**Calculated net spin moment per atom and work function of films that contain cobalt**

This table gives calculated values of the net spin moment per atom and work function for 12 films that contain cobalt, with every calculation done in SIESTA at the PBE level. These calculations start from crystal structures which had been relaxed with PBEsol beforehand.

| crystal | crystal structure | film | net moment per atom (μB) | work function (eV) |
|---|---|---|---|---|
| AlCoCu(110) | half-Heusler | 3.9 Å | 0.276 | 4.1 |
| CoCu3(001) | Cmcm | 7.0 Å | 0.399 | 4.4 |
| MnAl2Co(110) | P4/mmm | 5.9 Å | 0.832 | 4.5 |
| CoNiPdPt(110) | P4mm | 3.8 Å | 0.899 | 4.8 |
| CoNiPt(100) | P4/nmm | 3.9 Å | 0.998 | 4.5 |
| CoPd(10-10) | R-3m | 6.1 Å | 1.117 | 4.6 |
| CoPt(11-20) | WC type | 8.0 Å | 1.172 | 4.7 |
| CoRh(11-20) | R-3m | 7.8 Å | 1.203 | 4.0 |
| Co3Pd2(110) | I4/mmm | 3.7 Å | 1.295 | 4.6 |
| Co3Au(111) | Cu3Au type | 8.4 Å | 1.330 | 4.8 |
| Fe2CoO3(001) | I4/mmm | 6.3 Å | 1.833 | 3.4 |
| Mn2AlCo(110) | F-43m | 4.0 Å | 2.125 | 4.0 |

The net spin moment per atom does not follow the work function in any obvious pattern across this set of crystals.